# Band gap and mean nearest-neighbour distance: results for crystals that contain lead

Calculations with RPBE in Quantum ESPRESSO 7.5 gave band gap and mean nearest-neighbour distance for 9 crystals that contain lead, as tabulated below.

```
crystal           structure  band gap (eV)  mean nearest-neighbour distance (Å)
CdPtPb                P-43m          0.000                                2.898
CdPtPb         half-Heusler          0.000                                2.908
SnPbTeSe             P4/mmm          0.000                                3.194
CdPbTeSe                R3m          0.270                                3.048
ZrTiPb2O6            P4/mmm          1.690                                2.177
HfTiPb2O6            P4/mmm          1.698                                2.176
PbTiO3     cubic perovskite          1.716                                2.164
TiSnPb2O6            P4/mmm          1.847                                2.171
SrTi2PbO6             Fm-3m          1.894                                2.157
```

Crystals with a larger band gap mostly have a smaller mean nearest-neighbour distance. An exception: CdPbTeSe has a band gap of 0.270 eV against 0.000 eV for CdPtPb (P-43m), so the larger value, but a mean nearest-neighbour distance of 3.048 Å against 2.898 Å, which is larger. These calculations do not show whether all of these crystals can be made. Some exist only on paper.